# Data for crystals of space group Amm2 that contain phosphorus: calculated formation energy and density

We calculated the formation energy and density of 13 crystals of space group Amm2 that contain phosphorus with PET-OMat-S+D3(BJ). The calculations were run in UPET, and the results are collected in the table below.

```
crystal      formation energy (eV/atom)  density (g/cm³)
In4SbAsP2                        -0.108             5.21
GaB5P3N3                         -0.084             2.82
In4SbAs2P                        -0.112             5.38
Al3B3P2N4                        -0.514             2.42
AlIn3P2N2                        -0.154             5.12
AlIn3As2P2                       -0.235             4.75
Al3B3As4P2                        0.421             3.30
InB5P3N3                          0.119             3.17
Al4SbP3                          -0.387             3.01
AlGaIn2AsP3                      -0.294             4.38
AlB5P3N3                         -0.127             2.38
In4AsP3                          -0.176             4.95
B2PN                             -0.229             2.29
```

Knowing the formation energy of a crystal here tells one little about its density. For the 7 crystals that contain indium, the mean density comes to 4.71 g/cm³. The remaining crystals give a mean of 2.70 g/cm³.